The table below gives the mean nearest-neighbour distance and work function of 14 films with (110) faces. All values come from PBE calculations carried out in the unnamed code.

\begin{tabular}{lrrrr}
\hline
crystal & crystal structure & film & mean nearest-neighbour distance (Å) & work function (eV) \\
\hline
In(110) & – & 15 Å, In at the surface & 3.293 & 3.8 \\
ScAuSn(110) & half-Heusler & 16.1 Å & 2.790 & 4.1 \\
HfTi3(110) & P4/mmm & 4.2 Å & 2.719 & 4.0 \\
Mo(110) & bcc & 15.6 Å & 2.687 & 4.5 \\
BaSrSi4(110) & C222\_1 & 20.0 Å & 2.673 & 3.4 \\
Li2PtSb(110) & F-43m & 13.5 Å & 2.658 & 4.0 \\
Ag5Se3Br2(110) & – & 10 Å, Br at the surface & 2.561 & 5.8 \\
AgSe(110) & – & 10 Å, Se at the surface & 2.542 & 5.8 \\
HfTiSi2(110) & P2\_1/m & 12.0 Å & 2.513 & 3.4 \\
Hf2TiSi6(110) & – & 11 Å, Ti at the surface & 2.509 & 3.6 \\
Al2Cu(110) & antifluorite & 4.1 Å & 2.492 & 4.5 \\
MnFeNi(110) & I4mm & 6.9 Å & 2.407 & 4.3 \\
ScInN2(110) & P4/mmm & 11.5 Å & 2.251 & 3.9 \\
WMoN(110) & P2/m & 7.4 Å & 2.100 & 4.0 \\
\hline
\end{tabular}

The 3 crystals that contain silicon have a mean work function of 3.5 eV, the others one of 4.4 eV. In this table the work function and the mean nearest-neighbour distance show no clear relation.